Results for crystals of space group P4/mmm: band gaps

The table lists the band gaps of 8 crystals of space group P4/mmm, which I calculated with G0W0@PBE in VASP. The crystal structures had been relaxed with PBE before these calculations. Unlike the other columns, the mean atomic mass follows directly from the formula.

| crystal | band gap (eV) | mean atomic mass (u) |
|---|---|---|
| CsHf2InO6 | 0.6 | 70 |
| Na2CaOF2 | 4.5 | 23 |
| BaCaF4 | 9.3 | 42 |
| TaAlPb2O6 | 2.8 | 72 |
| CaPbF4 | 6.7 | 54 |
| CsAgF2 | 3.6 | 70 |
| ZrTiPb2O6 | 2.5 | 65 |
| LaYAl2O6 | 4.5 | 38 |

Broadly, the mean atomic mass falls as the band gap rises across the table, though not in every case. One exception is BaCaF4: its band gap is larger than that of Na2CaOF2 (9.3 eV against 4.5 eV), yet its mean atomic mass is higher (42 u against 23 u). The 3 crystals that contain calcium have a mean band gap of 6.8 eV, the others one of 2.8 eV. Whether every crystal here can be made is not something these calculations show. Some of them exist only on paper.